Summary: volume per atom and density of elemental crystals

For 17 elemental crystals I computed the volume per atom and density with revPBE+D3(BJ) in VASP 6.6.1. The table gives the results.

```
crystal  structure  volume per atom (Å³)  density (g/cm³)
Au             bcc                  17.0            19.22
Ni             hcp                  10.4             9.36
Te          P3_121                  31.0             6.83
Re        P6_3/mmc                  14.5            21.30
Fe             bcc                  11.0             8.46
Pb             bcc                  29.7            11.60
V              bcc                  12.5             6.76
Co        P6_3/mmc                  10.5             9.35
Cu             fcc                  11.0             9.56
Mo             bcc                  15.1            10.54
Bi             bcc                  29.6            11.73
Se          P3_121                  23.4             5.61
Ru             hcp                  13.3            12.62
Si        P6_3/mmc                  19.6             2.38
Mg             hcp                  21.2             1.90
Se             bcc                  19.0             6.89
Si             fcc                  12.9             3.60
```

At the top of the range in volume per atom is Te with 31.0 Å³, at the bottom Ni with 10.4 Å³. Knowing the volume per atom of a crystal here says little about its density. I obtain the density by dividing the mean atomic mass (in u) by the volume per atom (in Å³) and multiplying by 1.6605, which gives g/cm³.